**Calculated density and volume per atom of crystals with the rock-salt structure**

This table contains 6 crystals with the rock-salt structure. Their density and volume per atom were computed in the unnamed plane-wave code with HSE12s.

```
crystal  density (g/cm³)  volume per atom (Å³)
InS                 5.49                22.220
InSe                6.44                24.996
ZrN                 7.40                11.804
NbN                 8.52                10.420
HgS                 9.26                20.864
HgSe                9.88                23.492
```

Of all entries, HgSe has the highest density, at 9.88 g/cm³, while InS has the lowest, at 5.49 g/cm³. Across these crystals, the density gives no clear indication of the volume per atom. The density of a crystal is given by its mean atomic mass over its volume per atom. If the mass is taken in u and the volume in Å³, multiplication by 1.6605 converts the result to g/cm³.